For 13 films that contain silicon, I calculated the electron affinity, minimum direct gap and ionisation energy with r2SCAN+rVV10 in the unnamed plane-wave code. The results are in the table below.

```
crystal	crystal structure	film	electron affinity (eV)	minimum direct gap (eV)	ionisation energy (eV)
Cs2SiF6(110)	Fm-3m	6.3 Å	0.763	7.41	8.17
ThHfSi2O8(100)	I-4m2	3.4 Å	3.057	4.27	7.25
SiGeN2O(010)	Cm	6.0 Å	4.446	2.44	6.88
Si2N2O(010)	Cmc2_1	11.0 Å	3.132	3.82	6.80
Y2Si2O7(110)	C2/m	10.7 Å	1.707	4.81	6.51
SiC2(11-20)	P3m1	5.9 Å	4.667	0.71	5.22
Si2Ge(11-20)	P3m1	3.9 Å, H-capped	2.771	2.38	5.16
Si2Sn(11-20)	P3m1	4.1 Å, H-capped	2.910	2.24	5.15
WSiC2(11-20)	P3m1	7.7 Å	4.692	0.27	4.87
Si5Ge(11-20)	P3m1	7.8 Å, H-capped	3.417	1.40	4.82
Si3Ge(11-20)	R3m	7.8 Å, H-capped	3.400	1.39	4.79
Si3PbC4(11-20)	P3m1	6.5 Å	4.025	0.57	4.55
Si5C(100)	I-4m2	5.4 Å, H-capped	3.771	0.48	4.25
```

The largest electron affinity belongs to WSiC2(11-20) (4.692 eV), and the smallest electron affinity to Cs2SiF6(110) (0.763 eV). Crystals with a larger electron affinity tend, on the whole, to have a smaller minimum direct gap. For SiGeN2O(010) and Si3Ge(11-20) the tendency is reversed. The electron affinity is 4.446 eV for SiGeN2O(010) and 3.400 eV for Si3Ge(11-20), while the minimum direct gap is 2.44 eV and 1.39 eV, so that the minimum direct gap of SiGeN2O(010) is larger despite its larger electron affinity. Averaged over the 4 crystals that contain carbon, the electron affinity is 4.289 eV. For the remaining crystals it is 2.845 eV.